The minimum direct gap and effective hole mass of 7 crystals of space group R3 were calculated with revTPSS in VASP 6.6.1, and the results are collected in the following table. The calculations were done on structures relaxed beforehand with a separate method, PBE. Unlike the other columns, the mean atomic mass needs no calculation of this kind, since it follows from the formula. These results say nothing about whether each crystal can be made in practice, and a few of them exist so far only on paper.

| crystal | mean atomic mass (u) | minimum direct gap (eV) | hole mass (mₑ) |
|---|---|---|---|
| NaLiTaNbO6 | 40 | 3.28 | 2.6 |
| Li2ZrTeO6 | 33 | 3.39 | 2.6 |
| Li2SnTeO6 | 36 | 2.01 | 2.5 |
| Li2GeTeO6 | 31 | 2.02 | 2.0 |
| ScAl2InO6 | 31 | 3.45 | 2.0 |
| LiTaNbHO6 | 38 | 3.79 | 1.9 |
| KLiTaNbO6 | 42 | 2.64 | 1.8 |

In this set of crystals, knowing the effective hole mass tells us little about the mean atomic mass.